# Crystals that contain nickel and their calculated maximum atomic spin moments

We computed the maximum atomic spin moments of 15 crystals that contain nickel with r2SCAN in VASP. The values are listed below. We did not relax the structures again. They had already been relaxed with PBE+U. The column with the mean atomic mass contains no calculated values. These follow from the formula of each crystal.

| crystal | structure | mean atomic mass (u) | max. spin moment of an atom (μB) |
|---|---|---|---|
| Li2NiF5 | C2/c | 20.9 | 0.91 |
| LiMnNiF6 | C2/c | 26.1 | 3.82 |
| FeNiAs2O8 | Pc | 32.7 | 4.07 |
| Ba4NbNiO8 | Cmmm | 59.2 | 1.09 |
| Na4NiTeO6 | P-1 | 31.2 | 1.66 |
| K2NiGe2O6 | C222_1 | 34.4 | 1.65 |
| Ni2SeO6 | P4_2/mnm | 32.5 | 1.14 |
| VMn5Ni2O12 | C2/m | 31.8 | 3.93 |
| Ni6GeO8 | P6_3mc | 36.9 | 1.58 |
| LiNi5F12 | Cmmm | 29.4 | 1.96 |
| GaInNi2O5 | P6_3/mmc | 42.4 | 1.63 |
| InNiAg2F7 | Imma | 47.5 | 1.76 |
| MnNiAs2O6 | C2/c | 35.9 | 3.03 |
| Cs3NiF6 | P-1 | 57.1 | 2.21 |
| CaTi4Ni3O12 | Im-3 | 30.0 | 1.66 |

The largest maximum atomic spin moment in the table belongs to FeNiAs2O8, with 4.07 μB, and the smallest maximum atomic spin moment to Li2NiF5, with 0.91 μB. In this table, the mean atomic mass and the maximum atomic spin moment show no clear relation to each other. If the table is split into the 3 crystals that contain manganese and the others, the mean maximum atomic spin moment is 3.59 μB for the first group and 1.78 μB for the second.